### Defect formation energy and density of states near the Fermi level of point defects in crystals that contain zinc

We calculated the defect formation energy and density of states near the Fermi level of 8 point defects in crystals that contain zinc with PBE. The calculations were run in CP2K. The results are in the table.

<table>
<tr><th>crystal</th><th>crystal structure</th><th>defect</th><th>defect formation energy (eV)</th><th>DOS within 0.4 eV of the Fermi level (states/eV per atom)</th></tr>
<tr><td>ZnPb</td><td>CsCl type</td><td>Zn-on-Pb antisite, cell of 32 atoms</td><td>−0.66</td><td>0.438</td></tr>
<tr><td>Mg2ZnAg</td><td>Heusler</td><td>Mg-on-Zn antisite, cell of 32 atoms</td><td>0.29</td><td>0.265</td></tr>
<tr><td>Zn2Pt</td><td>antifluorite</td><td>H interstitial, cell of 25 atoms</td><td>0.51</td><td>0.308</td></tr>
<tr><td>ZnIr2Si2</td><td>P-3m1</td><td>Ir vacancy, cell of 29 atoms</td><td>1.47</td><td>0.353</td></tr>
<tr><td>ZnAu</td><td>CsCl type</td><td>B interstitial, cell of 33 atoms</td><td>2.50</td><td>0.243</td></tr>
<tr><td>CaZn2Sb2</td><td>P-3m1</td><td>Ca vacancy, cell of 29 atoms</td><td>2.69</td><td>0.210</td></tr>
<tr><td>Zr4ZnGeC2</td><td>P-6m2</td><td>C vacancy, cell of 31 atoms</td><td>2.84</td><td>0.549</td></tr>
<tr><td>Zn3BN3</td><td>P4/mmm</td><td>B vacancy, cell of 27 atoms</td><td>4.23</td><td>0.276</td></tr>
</table>

We see no clear link between the defect formation energy and the density of states near the Fermi level here. The B vacancy in Zn3BN3 has the highest defect formation energy in the table, at 4.23 eV. The Zn-on-Pb antisite in ZnPb has the lowest defect formation energy, at −0.66 eV.

All defects here are neutral. The energies assume that atoms are exchanged with the pure elements.